The table holds calculated ionisation energy, mean nearest-neighbour distance, electron affinity and band gap. It covers 14 films that contain phosphorus. The method is PBEsol, and the program is VASP.

```
crystal           crystal structure                    film  ionisation energy (eV)  mean nearest-neighbour distance (Å)  electron affinity (eV)  band gap (eV)
Ga2In3P5(100)                 I-4m2                   4.0 Å                     5.3                                 2.39                   3.969           1.34
Ga2AsP(11-20)                  P3m1                   7.8 Å                     5.4                                 2.35                   3.879           1.48
AlGa2AsP2(11-20)               P3m1                   7.8 Å                     5.4                                 2.35                   4.271           1.08
In2SbP(110)                       –   9 Å, P at the surface                     4.9                                 2.63                   4.341           0.51
BP(10-10)                  wurtzite                  13.8 Å                     4.9                                 1.92                   4.536           0.39
AlTlAsP(11-20)                 P3m1                  10.3 Å                     5.0                                 2.45                   4.358           0.62
GaP(110)                zinc blende                   3.9 Å                     5.6                                 2.28                   3.812           1.76
AlP(110)                          –  10 Å, P at the surface                     5.7                                 2.34                   4.812           0.92
AlGa4P5(11-20)                  R3m                   5.8 Å                     5.5                                 2.34                   5.127           0.33
AlGa2P2N(11-20)                P3m1                   5.5 Å                     5.3                                 2.12                   4.760           0.55
CaZn2P2(11-20)                P-3m1                   4.0 Å                     4.6                                 2.43                   2.952           1.66
Ga2In3As2P3(010)               Imm2                   4.1 Å                     4.9                                 2.42                   3.890           1.05
Ga2In3AsP4(010)                Imm2                   4.1 Å                     5.0                                 2.40                   3.795           1.24
In3As2P(100)                  I-4m2                   8.5 Å                     5.0                                 2.58                   4.057           0.93
```

The band gap ranges from 0.33 eV for AlGa4P5(11-20) to 1.76 eV for GaP(110). A larger electron affinity tends to go with a smaller band gap. AlP(110) and In2SbP(110) run against this tendency. The electron affinity of AlP(110) is larger, at 4.812 eV against 4.341 eV. Yet its band gap is larger, at 0.92 eV against 0.51 eV. The tendency also fails for Ga2AsP(11-20) and Ga2In3AsP4(010). Ga2AsP(11-20) has the larger electron affinity of the two, with 3.879 eV compared to 3.795 eV. Its band gap of 1.48 eV is nevertheless larger than the 1.24 eV of Ga2In3AsP4(010). The 5 crystals that contain aluminium have a mean band gap of 0.70 eV. The others have a mean of 1.15 eV.